**Band gaps of crystals that contain nitrogen**

Calculated band gaps for 8 crystals that contain nitrogen. Method PBEsol, program FLEUR. Crystal structures were relaxed with rev-vdW-DF2 before these calculations. The mean atomic mass column comes from the formula, not from the calculations.

```
crystal         band gap (eV)  mean atomic mass (u)
BN (P-6m2)               4.23                    12
BN (P6_3/mmc)            3.44                    12
BN (wurtzite)            4.97                    12
BN (rock salt)           1.16                    12
B2PN (P-6m2)             0.00                    17
B2PN (P-3m1)             0.00                    17
Al2PN (P-3m1)            0.00                    25
B2AsN (P-6m2)            0.00                    28
```

Where the band gap is larger, the mean atomic mass is mostly lower.